## Table of elastic constant C33, elastic constant C11, elastic constant C13 and Young's modulus for crystals that contain scandium

Listed are 11 crystals that contain scandium with their elastic constant C33, elastic constant C11, elastic constant C13 and Young's modulus, all computed at the PET-OMat-S+D3(BJ) level in UPET.

| crystal | C33 (GPa) | C11 (GPa) | C13 (GPa) | Young's modulus (GPa) |
|---|---|---|---|---|
| ScGaCl6 (R3) | 22 | 46.81 | 4.07 | 22.39 |
| ScInSe3 (P3m1) | 55 | 75.53 | 19.46 | 43.81 |
| ScAsTeSe2 (R3m) | 67 | 88.27 | 28.28 | 72.11 |
| YScB2S6 (R-3) | 81 | 131.33 | 55.72 | 74.64 |
| LaScO3 (P-6m2) | 326 | 150.96 | 47.39 | 96.31 |
| Sc2O3 (P-3m1) | 208 | 290.32 | 129.27 | 108.10 |
| Y2Sc3N5 (I4/mmm) | 374 | 365.34 | 84.78 | 333.68 |
| Sc3In2N5 (I4/mmm) | 311 | 376.35 | 116.69 | 302.51 |
| YSc4Al2N7 (R3m) | 442 | 390.94 | 92.43 | 338.19 |
| Sc4InN5 (I4/mmm) | 350 | 401.83 | 109.99 | 336.30 |
| Sc4Al2GaN7 (R3m) | 448 | 431.64 | 100.33 | 332.75 |

The Young's modulus ranges from 22.39 GPa for ScGaCl6 to 338.19 GPa for YSc4Al2N7. As a rule, the elastic constant C11 is higher where the Young's modulus is higher.

The tendency fails for YSc4Al2N7 compared with Sc4Al2GaN7: Young's modulus 338.19 GPa against 332.75 GPa, yet elastic constant C11 390.94 GPa against 431.64 GPa, so its elastic constant C11 is lower despite its higher Young's modulus. Of the crystals, 5 contain nitrogen. Their mean Young's modulus is 328.69 GPa, against 69.56 GPa for the rest.